## Calculated mean nearest-neighbour distance and band gap of films that contain arsenic

In this example, 10 films that contain arsenic are compared. Their mean nearest-neighbour distance and band gap were calculated with PBEsol, using the unnamed plane-wave code.

| crystal | crystal structure | film | mean nearest-neighbour distance (Å) | band gap (eV) |
|---|---|---|---|---|
| Al2Ga3Sb4As(100) | Imm2 | 6.4 Å | 2.5944 | 0.0 |
| Zr2AsN(110) | P4/mmm | 7.6 Å | 2.3395 | 0.0 |
| Cd2As3I(001) | C2/c | 15.6 Å | 2.5985 | 0.0 |
| CuAsS(100) | Pnma | 16.9 Å | 2.2443 | 0.0 |
| Ga2SbAs(11-20) | R3m | 6.2 Å | 2.4969 | 0.0 |
| TaAsP(010) | C2/m | 5.0 Å | 2.4353 | 0.0 |
| RbPb2AsBr2(11-20) | P-6m2 | 6.4 Å | 3.0190 | 0.5 |
| InAs(110) | zinc blende | 10.8 Å | 2.6219 | 0.6 |
| In3SbAsP(100) | Imm2 | 4.4 Å | 2.5751 | 1.0 |
| Al4SbAsP2(11-20) | R3m | 4.0 Å | 2.3561 | 1.9 |

For RbPb2AsBr2(11-20), the mean nearest-neighbour distance is largest in the table, at 3.0190 Å. For CuAsS(100), it is smallest, at 2.2443 Å. No clear relation between band gap and mean nearest-neighbour distance can be seen in this table.